Using MACE with MACE-MPA-0+D3(BJ), we calculated the mean nearest-neighbour distance, density and formation energy of 13 crystals of four elements. The results are tabulated here.

```
crystal      structure  mean nearest-neighbour distance (Å)  density (g/cm³)  formation energy (eV/atom)
ZnHgSnTe3           Cm                               2.7474             6.20                       −0.14
Al3Ga2InAs6         Cm                               2.4665             4.59                       −0.34
Hg4TeSO8            P2                               1.8209             6.88                       −0.92
ScAlGa2N4        P-42m                               1.9394             4.70                       −1.06
AlInCu2O4         P2/m                               1.8979             5.77                       −1.69
Ba2TaBiO6        Fm-3m                               2.2460             7.79                       −2.76
ZrAl2PbO6          R32                               1.9860             6.99                       −2.76
NaLiTa2O6         Cmmm                               2.0749             6.91                       −2.83
KYSi2O6          I-42m                               1.9402             4.95                       −2.86
LaTiNO2           Pmma                               2.0748             6.33                       −2.89
Ca2ZrTiO6         Amm2                               2.0072             3.85                       −3.33
Ba2ScTaO6         Pmm2                               2.1731             6.95                       −3.36
Sr2ZrHfO6         Pmna                               2.1738             6.45                       −3.57
```

No clear relation between mean nearest-neighbour distance and density is apparent in this table.